# Table of minimum direct gap and mean nearest-neighbour distance for sheets that contain chlorine

The following table gives calculated values for 12 sheets that contain chlorine: the minimum direct gap and mean nearest-neighbour distance, obtained with PBEsol in GPAW 26.7.0.

| crystal | minimum direct gap (eV) | mean nearest-neighbour distance (Å) |
|---|---|---|
| SbTeCl | 1.97 | 2.878 |
| YTeCl | 2.09 | 2.861 |
| SnPbCl4 | 2.79 | 2.851 |
| LuInAsCl | 2.15 | 2.773 |
| YCl3 | 5.05 | 2.623 |
| AgBiPCl | 0.84 | 2.619 |
| Zr2BrN2Cl | 2.03 | 2.349 |
| ZrHfN2Cl2 | 2.23 | 2.316 |
| Zr4BrN4Cl3 | 1.79 | 2.295 |
| Hf4BrN4Cl3 | 2.04 | 2.284 |
| Ti4BrN4Cl3 | 0.54 | 2.151 |
| AlClO | 6.13 | 2.019 |

The largest minimum direct gap belongs to AlClO, at 6.13 eV. The smallest minimum direct gap belongs to Ti4BrN4Cl3, at 0.54 eV. The mean nearest-neighbour distance does not rise or fall with the minimum direct gap in any consistent manner here.